The table below lists 11 films with (10-10) faces. For each crystal it gives the electron affinity, minimum direct gap and surface energy. All values were calculated with LDA in Quantum ESPRESSO.

| crystal | crystal structure | film | electron affinity (eV) | minimum direct gap (eV) | surface energy (J/m²) |
|---|---|---|---|---|---|
| ScAlN2(10-10) | R-3m | 3.5 Å | 2.98 | 1.839 | 2.5 |
| InN(10-10) | wurtzite | 9.1 Å | 5.05 | 0.337 | 1.5 |
| Al2GaInO6(10-10) | P-3m1 | 10.9 Å | 4.47 | 1.755 | 1.4 |
| GaCuO2(10-10) | P6_3/mmc | 12.7 Å | 4.46 | 1.318 | 1.0 |
| AlP(10-10) | wurtzite | 6.6 Å | 4.19 | 2.035 | 0.9 |
| GaP(10-10) | wurtzite | 13.2 Å | 4.18 | 1.347 | 0.9 |
| ZnS(10-10) | wurtzite | 13.0 Å | 3.85 | 2.233 | 0.6 |
| AlInS3(10-10) | P6_3/mmc | 10.2 Å | 5.02 | 0.927 | 0.5 |
| InSb(10-10) | wurtzite | 3.9 Å | 3.92 | 1.371 | 0.4 |
| CdSe(10-10) | wurtzite | 7.4 Å | 4.58 | 1.208 | 0.4 |
| MgSn2Br6(10-10) | P-31m | 18.2 Å | 4.17 | 1.959 | 0.2 |

The surface energy and the minimum direct gap do not follow each other in any clear way. Knowing one does not tell you the other in this table. Which crystal has the highest surface energy? The answer is ScAlN2(10-10), with 2.5 J/m². The lowest surface energy is found for MgSn2Br6(10-10), with 0.2 J/m².